## Project table of crystals that contain palladium with density, volume per atom and density of states near the Fermi level

We ran PBEsol calculations in GPAW on 11 crystals that contain palladium and collected their density, volume per atom and density of states near the Fermi level in the table below.

```
crystal,structure,density (g/cm³),volume per atom (Å³),DOS within 0.2 eV of the Fermi level (states/eV per atom)
Co2PdPt,P2_1/m,13.485,12.911,1.075
NiPd2IrGe2,P-4m2,11.788,14.298,0.376
Ni3Pd2,Immm,10.540,12.255,1.594
NiPd4PtSi3,Pm,10.345,13.621,0.245
PdPt2RuSi4,Pm,10.159,14.506,0.277
Ni3Pd,Cu3Au type,10.147,11.557,1.585
CoPdB,Fmmm,9.621,10.135,0.862
Cd7Pd,Pmm2,9.610,19.296,0.256
InCuPd2,P-6m2,9.309,17.445,0.182
Ti2Pd3MoGe3,Amm2,8.880,15.144,0.760
CoPdSi4,P4/mmm,5.465,14.062,0.212
```

On the whole, the density of states near the Fermi level goes down as the volume per atom goes up. Expect some exceptions. Take Ti2Pd3MoGe3 (volume per atom 15.144 Å³, density of states near the Fermi level 0.760 states/eV per atom) and NiPd4PtSi3 (volume per atom 13.621 Å³, density of states near the Fermi level 0.245 states/eV per atom). The first has the larger volume per atom, but its density of states near the Fermi level is higher, which goes against the trend. The volume per atom ranges from 10.135 Å³ for CoPdB up to 19.296 Å³ for Cd7Pd.